## Computed bulk modulus, band gap and shear modulus for a set of crystals that contain gallium

We calculated the bulk modulus, band gap and shear modulus of 6 crystals that contain gallium with PBEsol, using Quantum ESPRESSO, and the results are collected in the following table. These results do not imply that all of the crystals can be prepared. Calculations of this kind are silent on that question, and some of the structures are hypothetical.

\begin{tabular}{lrrr}
\hline
crystal & bulk modulus (GPa) & band gap (eV) & shear modulus (GPa) \\
\hline
ScAl2GaN4 (R3m) & 239 & 1.3 & 161.09 \\
GaN (rock salt) & 234 & 0.5 & 155.52 \\
GaN (NiAs type) & 219 & 1.2 & 55.38 \\
GaInCu2Se4 (I-4) & 68 & 0.0 & 25.98 \\
Ga4SbAs2P (R3m) & 66 & 0.0 & 37.40 \\
Ga2Hg (antifluorite) & 52 & 0.0 & 2.92 \\
\hline
\end{tabular}

Separating the 3 crystals that contain nitrogen from the others gives mean values of the band gap of 1.0 eV and 0.0 eV, respectively. In general, a higher bulk modulus is accompanied by a larger band gap. One departure from the trend involves GaN (rock salt) and GaN (NiAs type): GaN (rock salt) has the higher bulk modulus of the two (234 GPa versus 219 GPa) but the smaller band gap (0.5 eV versus 1.2 eV).